# Table of transverse speed of sound, elastic constant C12 and lattice parameter c for crystals of space group I-4m2

Listed below are 10 crystals of space group I-4m2 with their transverse speed of sound, elastic constant C12 and lattice parameter c, as calculated with EAM in LAMMPS.

```
crystal  transverse speed of sound (km/s)  C12 (GPa)  c (Å)
AlCuPt2                               2.1        180  7.580
Ni2PdPt                               2.0        187  7.482
CoNiPt2                               1.9        207  7.417
FeCoPt2                               1.9        211  7.305
AlCu2Pt                               1.8        111  7.298
CoNi2Pd                               2.4        143  7.289
CoNiCu2                               2.8        120  7.111
CoNi2Cu                               2.9        141  7.098
FeCo2Ni                               2.6        142  7.063
FeCoNi2                               2.7        138  7.046
```

No crystal in the table exceeded CoNi2Cu in transverse speed of sound, which came to 2.9 km/s, and none fell below AlCu2Pt, at 1.8 km/s. The crystals with the larger lattice parameter c generally had the lower transverse speed of sound. An exception was AlCuPt2: its lattice parameter c of 7.580 Å was larger than the 7.298 Å of AlCu2Pt, yet its transverse speed of sound, 2.1 km/s, was higher than that of AlCu2Pt, 1.8 km/s. A mean transverse speed of sound of 1.9 km/s was found for the 5 crystals that contain platinum, compared with 2.7 km/s for the remainder.